### Band gaps of crystals that contain silicon

The table collects HSE06 results from VASP for the band gaps of 7 crystals that contain silicon. We use crystal structures that were previously relaxed with PBEsol. The mean atomic mass follows from the formula alone and is not a result of the calculations.

| crystal | mean atomic mass (u) | band gap (eV) |
|---|---|---|
| Li2SiN2 (I4/mmm) | 14.00 | 1.841 |
| ZrSi5C6 (P3m1) | 25.31 | 1.300 |
| WSi2O6 (C222) | 37.33 | 1.899 |
| Fe2Si3 (P-4c2) | 39.19 | 0.888 |
| FeSi (P2_13) | 41.97 | 1.500 |
| Si5Ge3 (Amm2) | 44.79 | 1.057 |
| SiSnS (P4/nmm) | 59.62 | 0.000 |

A higher mean atomic mass largely goes together with a smaller band gap, though not for every pair of crystals. The tendency does not hold for WSi2O6 and Li2SiN2. With a mean atomic mass of 37.33 u, WSi2O6 exceeds Li2SiN2 (14.00 u) in this respect, but its band gap of 1.899 eV is larger than that of Li2SiN2, which is 1.841 eV. Of all crystals listed, WSi2O6 shows the largest band gap, at 1.899 eV, while SiSnS shows the smallest, at 0.000 eV.